## Films with (11-20) faces: ionisation energy, band gap and electron affinity

For this table I ran GPAW 26.7.0 with r2SCAN on 10 films with (11-20) faces and took their ionisation energy, band gap and electron affinity from the output. All structures had been relaxed with PBEsol first, and I used them as they were.

| crystal | crystal structure | film | ionisation energy (eV) | band gap (eV) | electron affinity (eV) |
|---|---|---|---|---|---|
| LiInS2(11-20) | – | 8 Å, S at the surface | 6.7 | 2.97 | 3.718 |
| AlGaInP3(11-20) | P3m1 | 7.9 Å | 5.7 | 1.63 | 4.095 |
| GaAlAs2(11-20) | R3m | 16.0 Å | 5.4 | 1.24 | 4.174 |
| GaInTe2(11-20) | R-3m | 4.2 Å | 5.4 | 0.60 | 4.763 |
| GaInBP3(11-20) | P3m1 | 7.5 Å | 5.3 | 1.10 | 4.200 |
| In2SbP(11-20) | R3m | 4.4 Å | 5.3 | 1.75 | 3.522 |
| CdSnTeSe(11-20) | R3m | 4.3 Å | 5.3 | 1.75 | 3.512 |
| AlGaSbP(11-20) | P3m1 | 6.1 Å | 5.3 | 0.63 | 4.626 |
| Si2Ge5C(11-20) | P3m1 | 7.5 Å | 5.1 | 0.56 | 4.534 |
| Y2H2C(11-20) | P-3m1 | 3.6 Å | 2.6 | 1.10 | 1.497 |

Where the electron affinity is larger, the band gap is mostly smaller. Compare LiInS2(11-20) with Y2H2C(11-20). The electron affinity of LiInS2(11-20) is 3.718 eV, that of Y2H2C(11-20) 1.497 eV, but the band gap of LiInS2(11-20), 2.97 eV, is larger than that of Y2H2C(11-20), 1.10 eV. LiInS2(11-20) comes out on top in band gap at 2.97 eV, while Si2Ge5C(11-20) sits at the bottom with 0.56 eV.